### Table of density, formation energy and lattice parameter a for crystals of space group Fd-3m that contain oxygen

For 9 crystals of space group Fd-3m that contain oxygen, I calculated the density, formation energy and lattice parameter a with r2SCAN+rVV10 as implemented in the unnamed code. The results are collected in the following table.

```json
[
  {"crystal": "Ga3O4", "density (g/cm³)": 5.982, "formation energy (eV/atom)": -1.83, "a (Å)": 8.465},
  {"crystal": "In3O4", "density (g/cm³)": 6.888, "formation energy (eV/atom)": -1.70, "a (Å)": 9.235},
  {"crystal": "Lu2Ge2O7", "density (g/cm³)": 8.595, "formation energy (eV/atom)": -2.92, "a (Å)": 9.791},
  {"crystal": "Lu2Ti2O7", "density (g/cm³)": 7.467, "formation energy (eV/atom)": -3.67, "a (Å)": 9.974},
  {"crystal": "La2Si2O7", "density (g/cm³)": 5.970, "formation energy (eV/atom)": -3.15, "a (Å)": 9.975},
  {"crystal": "Lu2Sn2O7", "density (g/cm³)": 8.572, "formation energy (eV/atom)": -2.87, "a (Å)": 10.272},
  {"crystal": "Lu2Hf2O7", "density (g/cm³)": 9.859, "formation energy (eV/atom)": -3.82, "a (Å)": 10.333},
  {"crystal": "Lu2Zr2O7", "density (g/cm³)": 7.681, "formation energy (eV/atom)": -3.77, "a (Å)": 10.368},
  {"crystal": "La2Zr2O7", "density (g/cm³)": 6.059, "formation energy (eV/atom)": -3.86, "a (Å)": 10.785}
]
```

In this set, the lattice parameter a is largest for La2Zr2O7 and smallest for Ga3O4. As a rule, though with some exceptions, I find a smaller lattice parameter a for crystals whose formation energy is higher. This does not hold for Lu2Sn2O7 and Lu2Ti2O7. Although the formation energy of Lu2Sn2O7 is higher (-2.87 eV/atom compared with -3.67 eV/atom), its lattice parameter a of 10.272 Å is larger than the 9.974 Å of Lu2Ti2O7. Along Lu2Ti2O7 9.974 Å, Lu2Zr2O7 10.368 Å, Lu2Hf2O7 10.333 Å, where only one element changes down a group, the lattice parameter a is not monotonic.